**Formation energies across crystals that contain chromium**

Calculations with RPA@r2SCAN, run in VASP 6.6.1, supply the formation energies of the 13 crystals that contain chromium in the table. A prior relaxation with r2SCAN supplies the crystal structures for these calculations. The mean atomic mass in the table follows from the formula and not from the calculations.

```
crystal     structure  formation energy (eV/atom)  mean atomic mass (u)
CaCrO2         P4/mmm                       −2.40                 31.02
VCrB2            C2/m                       −0.67                 31.14
CrMoP2          P-6m2                       −0.55                 52.47
Ti2Cr2C3         C2/m                       −0.54                 33.68
CrB              Cmcm                       −0.50                 31.40
Cr2Ga          I4/mmm                       −0.08                 57.91
V3Cr5          P4/mmm                       −0.07                 51.60
VCr         CsCl type                       −0.07                 51.47
NbCr2     cubic Laves                       −0.06                 65.63
VCr3            Fm-3m                       −0.04                 51.73
CrNi4            I4/m                        0.01                 57.35
Cr5Mo3         P4/mmm                        0.07                 68.48
Cr3Sn        P6_3/mmc                        0.20                 68.67
```

Crystals with a higher mean atomic mass tend to have a higher formation energy as well. CrMoP2 and VCr run against this trend: CrMoP2 has the higher mean atomic mass (52.47 u against 51.47 u), yet its formation energy is lower, −0.55 eV/atom against −0.07 eV/atom.